## Calculated mean nearest-neighbour distance and density for a set of crystals that contain cobalt

The following table reports calculated values of the mean nearest-neighbour distance and density for 9 crystals that contain cobalt, obtained at the PET-MAD-S 1.6 level in UPET 0.3.1. Unlike the other entries, the mean atomic mass is taken from the formula rather than from the calculations.

| crystal | structure | mean nearest-neighbour distance (Å) | mean atomic mass (u) | density (g/cm³) |
|---|---|---|---|---|
| CoNi2Si6 | P-3m1 | 2.29 | 38.31 | 5.0 |
| Al2CoNi | Pmm2 | 2.43 | 42.90 | 5.9 |
| CoNi3Si4 | Pm | 2.26 | 43.42 | 6.1 |
| Y2CoAgSb2 | R3m | 2.72 | 98.02 | 7.0 |
| CoAuSe4 | P2_1/c | 2.44 | 95.30 | 8.1 |
| Co2C | Pnnm | 1.88 | 43.29 | 8.1 |
| CoAs | Pnma | 2.29 | 66.93 | 8.5 |
| CoCuAgSn | Pmm2 | 2.63 | 87.26 | 9.7 |
| Cr3Co3Ir2 | P-6m2 | 2.48 | 89.65 | 12.8 |

On the whole, the mean atomic mass and the mean nearest-neighbour distance rise together: where the mean atomic mass is higher, the mean nearest-neighbour distance is usually larger too. A counterexample is provided by CoNi3Si4, whose mean atomic mass is higher than that of Al2CoNi (43.42 u against 42.90 u) while its mean nearest-neighbour distance is smaller (2.26 Å against 2.43 Å). At one end of the range of mean nearest-neighbour distances stands Y2CoAgSb2 with 2.72 Å, at the other Co2C with 1.88 Å.